The following table gives distance to the site's neighbours and maximum atomic spin moment for 7 point defects in crystals that contain sulfur. The values were obtained with PBEsol, as implemented in the unnamed plane-wave code.

| crystal | crystal structure | defect | mean distance to neighbours (Å) | max. spin moment of an atom (μB) |
|---|---|---|---|---|
| Cu2SiS3 | Cc | 25% V | 2.233 | 1.0 |
| ZnS | zinc blende | 3.7% Rh | 2.334 | 1.5 |
| VTl2CS | P-6m2 | P-doped, cell of 35 atoms | 2.362 | 0.9 |
| BaAl2Se2S2 | Cccm | 25% As | 2.453 | 0.4 |
| BeCd3S4 | P-43m | Bi-doped, cell of 32 atoms | 2.469 | 0.2 |
| Mg2ZnSe2S | Cmc2_1 | As-doped, cell of 48 atoms | 2.564 | 0.3 |
| Lu4S5O | C2 | 20% As | 2.842 | 0.3 |

Lu4S5O with 20% As shows the largest distance to the site's neighbours in the table, 2.842 Å, while Cu2SiS3 with 25% V shows the smallest, 2.233 Å. The maximum atomic spin moment and the distance to the site's neighbours tend to run in opposite directions: a larger maximum atomic spin moment usually comes with a smaller distance to the site's neighbours. Lu4S5O with 20% As and Bi-doped BeCd3S4 run against this tendency. The maximum atomic spin moment is 0.3 μB for Lu4S5O with 20% As and 0.2 μB for Bi-doped BeCd3S4, but the distance to the site's neighbours of Lu4S5O with 20% As, 2.842 Å, is larger than that of Bi-doped BeCd3S4, 2.469 Å.